Computed surface energy and mean nearest-neighbour distance of films with (110) faces

We calculated the surface energy and mean nearest-neighbour distance of 17 films with (110) faces with PET-OMAD-S in UPET 0.3.1. The table gives the values.

```
crystal,crystal structure,film,surface energy (J/m²),mean nearest-neighbour distance (Å)
RhIr(110),Pmmm,8.9 Å,2.4,2.645
Nb(110),bcc,13.8 Å,2.1,2.781
Ti2AlMo(110),Heusler,4.4 Å,2.1,2.576
TiNbCu4(110),Amm2,5.7 Å,2.1,2.497
ZrPtSi(110),half-Heusler,10.8 Å,2.1,2.547
TiAl(110),P4/mmm,6.0 Å,1.8,2.774
CuAu(110),P4/mmm,6.1 Å,1.4,2.644
ZrTiN2(110),P4/mmm,4.5 Å,1.3,2.093
Al4Pt(110),I4/m,4.4 Å,1.3,2.606
ScAg2(110),I4/mmm,12.6 Å,1.2,2.838
AlP(110),zinc blende,7.7 Å,1.0,2.334
GaAs(110),zinc blende,4.0 Å,0.6,2.407
BeTe(110),zinc blende,5.9 Å,0.5,2.380
NaAuPb(110),Fmmm,4.9 Å,0.5,2.807
SnSe(110),rock salt,14.7 Å,0.4,2.872
Pb2SeS(110),P4mm,9.2 Å,0.3,2.843
Cs2SiF6(110),Fm-3m,9.4 Å,0.1,2.009
```

No clear connection between the mean nearest-neighbour distance and the surface energy was found in this set. Nb(110) and NaAuPb(110) had nearly the same mean nearest-neighbour distance (2.781 Å and 2.807 Å) but a clearly different surface energy: 2.1 J/m² against 0.5 J/m².